I ran LDA calculations in CP2K 2026.2 for 14 crystals that contain phosphorus. The table gives their band gap, density and effective hole mass.

| crystal | structure | band gap (eV) | density (g/cm³) | hole mass (mₑ) |
|---|---|---|---|---|
| B6P | R-3m | 2.45 | 2.69 | 0.757 |
| Al6AsP5 | Pmm2 | 1.25 | 2.66 | 0.423 |
| Al3AsP2 | Pmn2_1 | 1.20 | 2.91 | 0.396 |
| Al4SbAsP2 | Pmm2 | 0.53 | 3.39 | 0.359 |
| Al4SbAs2P | Pm | 0.73 | 3.69 | 0.359 |
| Al8As5P3 | Amm2 | 1.36 | 3.31 | 0.296 |
| Al8As5P3 | Pm | 1.28 | 3.31 | 0.289 |
| Al2GaAsP2 | P3m1 | 1.32 | 3.49 | 0.266 |
| B4SbAs2P | P-42m | 0.93 | 5.23 | 0.254 |
| Ga2BP3 | P3m1 | 0.72 | 3.99 | 0.235 |
| Ga3InP4 | R3m | 0.95 | 4.43 | 0.209 |
| Ga3AsP2 | Cm | 0.99 | 4.67 | 0.202 |
| MgSnAsP | I2_12_12_1 | 0.99 | 4.06 | 0.201 |
| Ga4Sb2AsP | I-4 | 0.52 | 5.41 | 0.080 |

Crystals with a larger effective hole mass mostly have a lower density. It is a tendency, not a strict rule. Against this, B4SbAs2P has a larger effective hole mass than MgSnAsP (0.254 mₑ against 0.201 mₑ). Its density, 5.23 g/cm³, is higher than that of MgSnAsP, 4.06 g/cm³.